**Crystals with the Heusler structure that contain copper, calculated lattice parameter a, minimum optical phonon frequency and maximum zone-centre phonon frequency without LO shift**

Calculated values of lattice parameter a, minimum optical phonon frequency and maximum zone-centre phonon frequency without LO shift for 12 crystals with the Heusler structure that contain copper follow. Method: PET-OMat-S. Program: UPET.

```
crystal   a (Å)  min. optical phonon at Γ (cm⁻¹)  max. phonon at Γ, no LO shift (cm⁻¹)
TiNi2Cu  5.7952                              154                                253.28
Ni2CuW   5.8119                              166                                237.73
Al2CoCu  5.8320                              151                                312.19
Ga2CoCu  5.8937                              121                                190.03
MnAlCu2  5.9237                              148                                276.01
ZnCu2Ge  6.0591                               91                                151.08
AlCu2Ag  6.0772                              137                                232.42
Al2CuAg  6.2089                               86                                222.32
ZrAlCu2  6.2370                              134                                252.15
CuAgPt2  6.2527                               96                                185.78
In2CoCu  6.3606                               96                                159.72
CuHg2Sn  7.1016                              -56                                 75.06
```

Crystals with a larger lattice parameter a mostly have a lower minimum optical phonon frequency. The tendency fails for ZrAlCu2 compared with ZnCu2Ge: lattice parameter a 6.2370 Å against 6.0591 Å, yet minimum optical phonon frequency 134 cm⁻¹ against 91 cm⁻¹, so its minimum optical phonon frequency is higher despite its larger lattice parameter a. Of these crystals, CuHg2Sn has the largest lattice parameter a, at 7.1016 Å, and TiNi2Cu the smallest lattice parameter a, at 5.7952 Å. The lattice parameter a grows steadily as one element is replaced by the next heavier member of its group (Al2CoCu 5.8320 Å, Ga2CoCu 5.8937 Å, In2CoCu 6.3606 Å). In the phonon frequency table, a negative value stands for an imaginary frequency, which indicates that the structure is unstable in this form.